### Crystals of space group Pm-3m: mean nearest-neighbour distance, minimum direct gap and formation energy

Calculation setup: r2SCAN, code VASP. The table gives mean nearest-neighbour distance, minimum direct gap and formation energy for 8 crystals of space group Pm-3m. Unlike the other columns, mean atomic mass follows from the formula and was not calculated.

| crystal | mean atomic mass (u) | mean nearest-neighbour distance (Å) | minimum direct gap (eV) | formation energy (eV/atom) |
|---|---|---|---|---|
| Ba3GeSe4 | 100 | 3.25 | 1.39 | -1.6441 |
| Ba3CaBr8 | 91 | 3.21 | 4.36 | -2.5738 |
| Ag4Br3Cl | 88 | 2.86 | 3.35 | -0.5572 |
| Sr3GeSe4 | 81 | 3.08 | 1.19 | -1.7410 |
| Ca3PbO | 69 | 2.63 | 0.20 | -1.7763 |
| Hf3SnO8 | 65 | 2.18 | 1.16 | -3.2663 |
| ZrHf3O8 | 63 | 2.18 | 3.97 | -3.8197 |
| Ca3PCl3 | 37 | 2.84 | 2.18 | -2.3046 |

There is a positive tendency between mean atomic mass and mean nearest-neighbour distance. Where the mean atomic mass is higher, the mean nearest-neighbour distance is mostly larger too. The tendency breaks for Hf3SnO8 and Ca3PCl3. Although the mean atomic mass of Hf3SnO8 (65 u) is higher than that of Ca3PCl3 (37 u), the mean nearest-neighbour distance of Hf3SnO8 (2.18 Å) is smaller than that of Ca3PCl3 (2.84 Å).